**Hafnium vacancies: maximum shift of a host atom, defect formation energy and outward shift of the neighbours**

Calculations with PBEsol in the unnamed code give the maximum shift of a host atom, defect formation energy and outward shift of the neighbours of 9 hafnium vacancies, collected in the table below.

| crystal | crystal structure | defect | max. shift of a host atom (Å) | defect formation energy (eV) | mean outward shift of neighbours (Å) |
|---|---|---|---|---|---|
| Hf3As2S3 | P-62m | Hf vacancy, cell of 23 atoms | 0.628 | 4.99 | 0.2 |
| HfRu | Cmmm | Hf vacancy, −2% biaxial strain in the (110) plane, cell of 31 atoms | 0.124 | 2.50 | 0.0 |
| ZrHfC2 | R-3m | Hf vacancy, cell of 27 atoms | 0.118 | 9.70 | 0.1 |
| ZrHfSnSe6 | – | Hf vacancy, sheet, cell of 35 atoms | 0.167 | 7.24 | 0.1 |
| HfSnO4 | P-42_1m | Hf vacancy, cell of 47 atoms | 0.234 | 17.70 | 0.1 |
| HfW2 | cubic Laves | Hf vacancy, cell of 23 atoms | 0.005 | 6.12 | 0.0 |
| HfPd3 | P6_3/mmc | Hf vacancy (site 2 of 2), cell of 31 atoms | 0.074 | 5.54 | 0.0 |
| Hf3Al4C6 | R-3m | Hf vacancy (site 1 of 2), cell of 51 atoms | 0.143 | 8.99 | 0.1 |
| Zr2Hf3N5 | R-3m | Hf vacancy (site 1 of 2), cell of 39 atoms | 0.103 | 3.25 | 0.1 |

- As a rule, maximum shift of a host atom and outward shift of the neighbours rise together in this table.
- The Hf vacancy in HfRu and the Hf vacancy in Zr2Hf3N5 go against this tendency. The Hf vacancy in HfRu has the larger maximum shift of a host atom (0.124 Å against 0.103 Å), yet its outward shift of the neighbours is smaller than that of the Hf vacancy in Zr2Hf3N5: 0.0 Å compared with 0.1 Å.
- The Hf vacancy in Hf3As2S3 tops the list for maximum shift of a host atom with 0.628 Å, while the Hf vacancy in HfW2 comes last with 0.005 Å.

All defects here are neutral, and their energies refer to atoms exchanged with the pure elements.